Using UPET at the PET-OMAD-S level, I obtained the change in volume per atom, substitution energy and distance to the site's neighbours for 13 silicon-doped crystals, as tabulated below.

| crystal | crystal structure | defect | change in volume (%) | substitution energy (eV) | mean distance to neighbours (Å) |
|---|---|---|---|---|---|
| B4PN3 | Pmm2 | Si-doped, cell of 32 atoms | -0.13 | 1.522 | 1.9154 |
| In2CdO4 | spinel | Si-doped, cell of 28 atoms | -3.92 | -2.305 | 1.8479 |
| YAl2Ge2 | P-3m1 | Si-doped, cell of 30 atoms | -0.34 | 0.123 | 2.4982 |
| GaCuSe2 | I-42d | Si-doped, cell of 32 atoms | -0.30 | 1.236 | 2.3483 |
| TiAl3 | Cu3Au type | Si-doped, cell of 64 atoms | -0.36 | 0.136 | 2.7643 |
| AlGa2N3 | R3 | Si-doped, cell of 48 atoms | -0.84 | -1.315 | 1.7904 |
| Ga2InN3 | I-4m2 | Si-doped, +2% biaxial strain in the (001) plane, cell of 30 atoms | -0.87 | -1.382 | 1.8002 |
| LiGaAg2 | Heusler | Si-doped, cell of 32 atoms | -0.53 | 0.335 | 2.6597 |
| Al2Ga4P5N | C2 | Si-doped, cell of 36 atoms | -0.55 | 0.724 | 1.8270 |
| Ge | Ia-3 | Si-doped, cell of 32 atoms | -0.53 | 0.167 | 2.4251 |
| AlCuPt2 | P4/mmm | Si-doped, cell of 32 atoms | -0.23 | 0.986 | 2.6688 |
| TiNbAlC | P-6m2 | Si-doped, cell of 32 atoms | -0.69 | -0.216 | 2.9307 |
| PdPtGe | Pm | Si-doped, cell of 27 atoms | -0.44 | -0.666 | 2.5618 |

Of all entries, Si-doped B4PN3 has the largest change in volume per atom (-0.13 %) and Si-doped In2CdO4 the smallest (-3.92 %). I observe a tendency for the substitution energy to increase along with the change in volume per atom, with some exceptions. Compare Si-doped YAl2Ge2 and Si-doped Al2Ga4P5N. The change in volume per atom of Si-doped YAl2Ge2 is larger (-0.34 % against -0.55 %), but its substitution energy is lower (0.123 eV against 0.724 eV), contrary to the tendency. Here the defects carry no charge, and atoms removed or added are exchanged with the pure elements.